# The basal-plane Drude plasma energy, density and product of resistivity and mean free path of crystals of two elements

The table covers 15 crystals of two elements. For each one it lists the basal-plane Drude plasma energy, density and product of resistivity and mean free path, as calculated in the unnamed plane-wave code with PBEsol.

| crystal | basal-plane Drude plasma energy (eV) | density (g/cm³) | resistivity × mean free path (×10⁻¹⁶ Ω m²) |
|---|---|---|---|
| AuPt (P4/nmm) | 6.3 | 20.4 | 8.02 |
| CuIr (WC type) | 6.7 | 16.3 | 6.39 |
| Ta3Nb2 (I4/mmm) | 8.8 | 13.7 | 4.27 |
| RhRu (R-3m) | 9.6 | 12.6 | 4.12 |
| CoTe (NiAs type) | 4.8 | 9.3 | 9.86 |
| AgSn3 (P-6m2) | 8.3 | 8.1 | 9.60 |
| GaCu (P3m1) | 9.0 | 8.0 | 7.56 |
| MoB2 (R-3m) | 5.5 | 7.2 | 8.72 |
| Zr2C (R-3m) | 4.2 | 6.4 | 14.99 |
| ZrH (P4_2/mmc) | 3.5 | 6.0 | 12.26 |
| AlNi (R-3m) | 5.4 | 5.8 | 9.13 |
| YC2 (I4/mmm) | 6.6 | 4.6 | 10.29 |
| SrSi2 (P6/mmm) | 6.5 | 3.6 | 10.77 |
| SrSi2 (CdI2 type) | 3.7 | 3.5 | 29.12 |
| CaSi2 (I4_1/amd) | 4.4 | 2.7 | 21.68 |

The density runs from 2.7 g/cm³ for CaSi2 up to 20.4 g/cm³ for AuPt. In most cases, going to a crystal with a higher density brings a smaller product of resistivity and mean free path. A counterexample is AuPt, which has a higher density than RhRu (20.4 g/cm³ against 12.6 g/cm³) and still a product of resistivity and mean free path that is larger (8.02 ×10⁻¹⁶ Ω m² against 4.12 ×10⁻¹⁶ Ω m²).